The values of effective hole mass, effective electron mass and band gap shown here for 7 crystals of space group P3m1 were obtained from calculations with PBE+D4, run in VASP. Before these calculations, all structures were relaxed with PBE+D3(BJ).

\begin{tabular}{lrrr}
\hline
crystal & hole mass (mₑ) & electron mass (mₑ) & band gap (eV) \\
\hline
Ga2TeSe & 0.1 & 0.072 & 0.31 \\
In4Se3S & 0.1 & 0.079 & 0.40 \\
Ga4TeSe3 & 0.1 & 0.082 & 0.43 \\
Ga3InSe3S & 0.2 & 0.118 & 0.57 \\
Ga2In2Se3S & 0.2 & 0.100 & 0.57 \\
Ga3InSe4 & 0.2 & 0.096 & 0.61 \\
Ga3InS4 & 0.4 & 0.184 & 1.28 \\
\hline
\end{tabular}

The largest effective electron mass in the table belongs to Ga3InS4 (0.184 mₑ), the smallest to Ga2TeSe (0.072 mₑ). There is a general tendency for a larger effective electron mass to go with a larger effective hole mass.